This table lists 19 crystals of space group R-3c together with their lattice parameter c, mean nearest-neighbour distance and formation energy, each computed with WC as implemented in SIESTA.

| crystal | c (Å) | mean nearest-neighbour distance (Å) | formation energy (eV/atom) |
|---|---|---|---|
| CuAu2Sn3 | 16.053 | 2.698 | -0.081 |
| Ni2CuSn3 | 14.938 | 2.527 | -0.110 |
| CuPd2Sn3 | 15.987 | 2.656 | -0.335 |
| Ga2Se3 | 17.711 | 2.557 | -0.457 |
| In2S3 | 17.650 | 2.572 | -0.637 |
| CuBiO3 | 14.689 | 1.948 | -0.779 |
| Rh2O3 | 13.825 | 2.029 | -0.810 |
| Ag2F3 | 16.128 | 2.280 | -1.062 |
| Al2S3 | 16.395 | 2.385 | -1.191 |
| Li2Br3 | 16.695 | 2.608 | -1.308 |
| Cu2F3 | 14.199 | 2.064 | -1.320 |
| Li2Cl3 | 15.525 | 2.441 | -1.421 |
| NbCuO3 | 14.125 | 1.983 | -2.070 |
| AlBiO3 | 12.984 | 2.012 | -2.210 |
| LiTaO3 | 13.578 | 1.982 | -2.919 |
| Al2O3 | 13.007 | 1.864 | -3.120 |
| SrTiO3 | 13.483 | 2.088 | -3.378 |
| LaAlO3 | 13.090 | 2.025 | -3.509 |
| YAlO3 | 12.622 | 1.959 | -3.605 |

On the whole, the data show a positive tendency, with a larger lattice parameter c mostly found alongside a higher formation energy. Ni2CuSn3 and Li2Br3 run counter to this tendency. The formation energy of Ni2CuSn3 (-0.110 eV/atom) exceeds that of Li2Br3 (-1.308 eV/atom), whereas the lattice parameter c of Ni2CuSn3 (14.938 Å) is smaller than that of Li2Br3 (16.695 Å). The 9 crystals that contain oxygen have a mean formation energy of -2.489 eV/atom, compared with -0.792 eV/atom for the remainder.